The table lists 9 point defects in crystals that contain germanium. For each, it gives the density of states near the Fermi level and maximum shift of a host atom. The values were calculated with LDA in CP2K.

```
crystal     crystal structure                                                                      defect  DOS within 0.4 eV of the Fermi level (states/eV per atom)  max. shift of a host atom (Å)
SiGe3Sn2                 P3m1                                           Sn interstitial, cell of 25 atoms                                                       0.17                           1.61
Ge3Sn                   P-4m2                          Sn-on-Ge antisite (next to 4 Ge), cell of 32 atoms                                                       0.05                           0.13
Si3Ge                    R-3m                                                Ge vacancy, cell of 31 atoms                                                       0.48                           0.08
Si4Ge3Sn                 P3m1                        Si vacancy (next to 1 Ge and 3 Si), cell of 31 atoms                                                       0.17                           2.13
GeSn3                    P2/m                 Ge-on-Sn antisite (next to 2 Ge and 2 Sn), cell of 32 atoms                                                       0.10                           0.13
Ge                      Pm-3m                                            B interstitial, cell of 33 atoms                                                       0.43                           0.08
Si2GeC                  P-4m2  Ge-on-Si antisite, −1% biaxial strain in the (001) plane, cell of 32 atoms                                                       0.14                           0.07
Zr4Co7Ge6               Im-3m                                                Zr vacancy, cell of 33 atoms                                                       0.56                           0.16
GaGe3BiTe6                R3m                                           Cu interstitial, cell of 34 atoms                                                       0.34                           0.12
```

Knowing the maximum shift of a host atom did not help to predict the density of states near the Fermi level here. The two were not clearly related. Among the crystals that contain tin, 4 in all, the maximum shift of a host atom averaged 1.00 Å. The remaining crystals averaged 0.10 Å.